# Films that contain nitrogen compared by ionisation energy, minimum direct gap and electron affinity

This entry covers 10 films that contain nitrogen. Their ionisation energy, minimum direct gap and electron affinity were calculated with PW91, using SIESTA.

```
crystal,crystal structure,film,ionisation energy (eV),minimum direct gap (eV),electron affinity (eV)
In2PN(11-20),P3m1,5.8 Å,5.15,0.7,4.55
GaInN2(11-20),–,"8 Å, In at the surface",5.40,0.8,4.62
Al2Ga5In3N10(11-20),–,"8 Å, Al at the surface",5.61,1.1,4.56
Li2SnN2(10-11),P-3m1,5.1 Å,3.71,1.2,2.70
Sc2Ga5In3N10(11-20),–,"8 Å, Sc at the surface",4.17,1.4,2.79
LaVN2F2(110),Imma,5.3 Å,5.24,1.6,3.60
GaN(001),–,"8 Å, Ga at the surface",4.60,1.9,4.44
LaCuNCl(11-20),R3m,8.0 Å,3.44,2.0,1.54
Li2HfN2(10-11),P-3m1,5.0 Å,2.54,2.1,0.60
Al2PN(11-20),R3m,3.4 Å,5.77,2.8,3.04
```

Where the electron affinity is larger, the ionisation energy is mostly higher too. In2PN(11-20) has a larger electron affinity than Al2PN(11-20), at 4.55 eV against 3.04 eV. Yet its ionisation energy is lower, at 5.15 eV against 5.77 eV. Of all entries, GaInN2(11-20) shows the largest electron affinity (4.62 eV). The smallest electron affinity belongs to Li2HfN2(10-11) (0.60 eV). Split the table into the 4 crystals that contain indium and the rest. The mean electron affinity is 4.13 eV for the first group and 2.65 eV for the second.